Calculated values of formation energy and volume per atom are given for 12 crystals that contain bismuth. The calculations used MACE-MPA-0 in MACE 0.3.16. The mean atomic mass is fixed by the formula and does not depend on the calculations.

```
crystal	mean atomic mass (u)	formation energy (eV/atom)	volume per atom (Å³)
Ca8Bi3AsO2 (Amm2)	75	-1.593	26.48
Li6BiAs (P4/mmm)	41	-0.589	16.59
LuAl2BiO6 (Fm-3m)	53	-2.714	10.47
NaBiO2 (P2_1/m)	66	-1.411	19.81
LiPd4Bi2P (P4/mmm)	110	-0.259	24.60
MgBi2O6 (P4_2/mnm)	60	-1.417	13.37
ScBi3Se2O4 (Amm2)	89	-1.538	18.42
Al2Ga5BiO12 (R3)	40	-2.133	10.38
BiO2 (P4_2/mnm)	80	-1.164	15.90
ZrZn4Bi2P2 (P4/mmm)	93	-0.102	23.31
BiSbTe2Se (Cm)	133	-0.264	33.85
RhBi2 (P2_1/c)	174	-0.215	25.36
```

The volume per atom of BiSbTe2Se is the largest in the table, at 33.85 Å³, and that of Al2Ga5BiO12 the smallest, at 10.38 Å³. As a tendency, a larger volume per atom goes with a higher mean atomic mass.

For Ca8Bi3AsO2 and ZrZn4Bi2P2 the order is different: Ca8Bi3AsO2 has the larger volume per atom (26.48 Å³ versus 23.31 Å³), while its mean atomic mass (75 u) is lower than that of ZrZn4Bi2P2 (93 u). Crystals that contain oxygen (7 in the table) average 16.40 Å³ in volume per atom, and the rest 24.74 Å³.